Each row of the table corresponds to one of 14 crystals of space group Pnma that contain fluorine and gives its formation energy and maximum atomic spin moment. The values were calculated with PBE+U using VASP 6.6.1.

```
crystal   formation energy (eV/atom)  max. spin moment of an atom (μB)
CsGdF4                         -3.92                              6.84
KGdF4                          -3.98                              6.84
Mn2AlO3F                       -2.52                              4.65
MnTlF5                         -2.48                              4.63
LiMn2O3F                       -2.32                              3.93
MnSeO4F                        -1.61                              3.88
Mg2CoO3F                       -2.50                              2.97
VSO4F                          -2.31                              1.90
NaVF5                          -3.09                              1.00
Rb2VO3F                        -2.55                              0.00
Na2VO3F                        -2.49                              0.00
CsVOF4                         -2.97                              0.00
K2VO3F                         -2.56                              0.00
Cs2VO3F                        -2.56                              0.00
```

The 7 crystals that contain vanadium have a mean maximum atomic spin moment of 0.41 μB, compared with 4.82 μB for the rest. The formation energies do not follow the maximum atomic spin moments in any clear way across this set.